Computed lattice parameter c, density and mean nearest-neighbour distance across crystals of space group C222 that contain nitrogen

All 7 crystals of space group C222 that contain nitrogen in the table were run with SevenNet-0 in SevenNet, and the columns give lattice parameter c, density and mean nearest-neighbour distance.

```
crystal        c (Å)  density (g/cm³)  mean nearest-neighbour distance (Å)
Al6P5N          5.31            2.456                                 2.19
Ga6P5N          5.37            4.213                                 2.26
Al4Ga2As4PN     5.43            4.045                                 2.26
Ga2In4As4PN     5.80            5.291                                 2.41
In6P5N          5.81            4.875                                 2.43
Li2Ta3NbIn2N8   6.26            9.394                                 2.16
Li2TaNb3In2N8   6.27            7.691                                 2.17
```

For Al6P5N the lattice parameter c is 5.31 Å, the smallest in the set, whereas Li2TaNb3In2N8 reaches 6.27 Å, the largest. Mostly, the crystals with a larger lattice parameter c also show a higher density. Al4Ga2As4PN goes against this: its lattice parameter c is larger than that of Ga6P5N (5.43 Å against 5.37 Å), yet its density is lower, 4.045 g/cm³ against 4.213 g/cm³. With only one element changing down its group, Al6P5N 5.31 Å, Ga6P5N 5.37 Å, In6P5N 5.81 Å, the lattice parameter c rises each time. The 4 crystals that contain indium have a mean lattice parameter c of 6.04 Å, the others one of 5.37 Å.